This table contains 10 crystals that contain tin. Their mean nearest-neighbour distance, formation energy and density were computed with vdW-DF3-opt2 in Quantum ESPRESSO 7.5.

```json
[
  {"crystal": "Li2CdSnS4 (I-42m)", "mean nearest-neighbour distance (Å)": 2.4200, "formation energy (eV/atom)": -0.969, "density (g/cm³)": 3.46},
  {"crystal": "CaSn3Se4 (Pm-3m)", "mean nearest-neighbour distance (Å)": 2.9939, "formation energy (eV/atom)": -0.910, "density (g/cm³)": 5.51},
  {"crystal": "CdCu2SnS4 (I-42m)", "mean nearest-neighbour distance (Å)": 2.3527, "formation energy (eV/atom)": -0.502, "density (g/cm³)": 4.75},
  {"crystal": "BeAg2SnS4 (I-42m)", "mean nearest-neighbour distance (Å)": 2.2667, "formation energy (eV/atom)": -0.502, "density (g/cm³)": 4.68},
  {"crystal": "AgPd2Sn (P4/mmm)", "mean nearest-neighbour distance (Å)": 2.8081, "formation energy (eV/atom)": -0.304, "density (g/cm³)": 10.74},
  {"crystal": "CdAu2SnS4 (I-42m)", "mean nearest-neighbour distance (Å)": 2.4887, "formation energy (eV/atom)": -0.265, "density (g/cm³)": 6.45},
  {"crystal": "InAuSn (I4/mmm)", "mean nearest-neighbour distance (Å)": 2.8606, "formation energy (eV/atom)": -0.087, "density (g/cm³)": 10.21},
  {"crystal": "Au5Sn (R32)", "mean nearest-neighbour distance (Å)": 2.9224, "formation energy (eV/atom)": -0.050, "density (g/cm³)": 16.60},
  {"crystal": "Cu3Au2Sn (C2)", "mean nearest-neighbour distance (Å)": 2.6332, "formation energy (eV/atom)": -0.003, "density (g/cm³)": 12.62},
  {"crystal": "Cu5Sn (R32)", "mean nearest-neighbour distance (Å)": 2.6100, "formation energy (eV/atom)": 0.039, "density (g/cm³)": 9.10}
]
```

Values of mean nearest-neighbour distance extend from 2.2667 Å, calculated for BeAg2SnS4, up to 2.9939 Å, calculated for CaSn3Se4. A larger mean nearest-neighbour distance is in general accompanied by a higher density. The tendency is not followed by CaSn3Se4 and Cu3Au2Sn. Although the mean nearest-neighbour distance of CaSn3Se4 is larger (2.9939 Å against 2.6332 Å), its density is lower than that of Cu3Au2Sn (5.51 g/cm³ against 12.62 g/cm³). Some of these crystals exist only on paper, and calculations of this kind do not reveal whether all of them can be made.